### Selected films with (0001) faces and their calculated surface energy and mean nearest-neighbour distance

For 13 films with (0001) faces, the surface energy and mean nearest-neighbour distance given here were obtained from calculations with r2SCAN, performed in the unnamed plane-wave code.

<table>
<tr><th>crystal</th><th>crystal structure</th><th>film</th><th>surface energy (J/m²)</th><th>mean nearest-neighbour distance (Å)</th></tr>
<tr><td>Mg2PtSn(0001)</td><td>P6_3/mmc</td><td>4.2 Å</td><td>1.00</td><td>2.722</td></tr>
<tr><td>Cu3Sn(0001)</td><td>P6_3/mmc</td><td>8.4 Å</td><td>1.02</td><td>2.600</td></tr>
<tr><td>ZrFe6Ge4(0001)</td><td>R-3m</td><td>6.6 Å</td><td>1.52</td><td>2.583</td></tr>
<tr><td>Cu3Ge(0001)</td><td>P6_3/mmc</td><td>12.5 Å</td><td>1.04</td><td>2.558</td></tr>
<tr><td>Ga3Pt2(0001)</td><td>P-3m1</td><td>15.8 Å</td><td>1.22</td><td>2.549</td></tr>
<tr><td>Co(0001)</td><td>hcp</td><td>13.9 Å</td><td>2.26</td><td>2.427</td></tr>
<tr><td>Nb3S4(0001)</td><td>P6_3/m</td><td>6.7 Å</td><td>1.12</td><td>2.401</td></tr>
<tr><td>Sc2O3(0001)</td><td>R-3c</td><td>7.2 Å</td><td>1.38</td><td>2.026</td></tr>
<tr><td>MgCuO3(0001)</td><td>R-3</td><td>9.1 Å</td><td>0.81</td><td>1.900</td></tr>
<tr><td>TiCoO3(0001)</td><td>R-3</td><td>14.0 Å</td><td>0.95</td><td>1.895</td></tr>
<tr><td>MgNiO3(0001)</td><td>R-3</td><td>13.5 Å</td><td>1.00</td><td>1.878</td></tr>
<tr><td>Ge3N4(0001)</td><td>P6_3/m</td><td>7.7 Å</td><td>2.29</td><td>1.791</td></tr>
<tr><td>GeO2(0001)</td><td>P3_221</td><td>7.6 Å</td><td>1.05</td><td>1.748</td></tr>
</table>

No evident connection between the surface energy and the mean nearest-neighbour distance can be discerned in these data. For Co(0001) the surface energy is 2.26 J/m² and for Ge3N4(0001) it is 2.29 J/m², almost the same value, while the mean nearest-neighbour distance amounts to 2.427 Å for the former and 1.791 Å for the latter.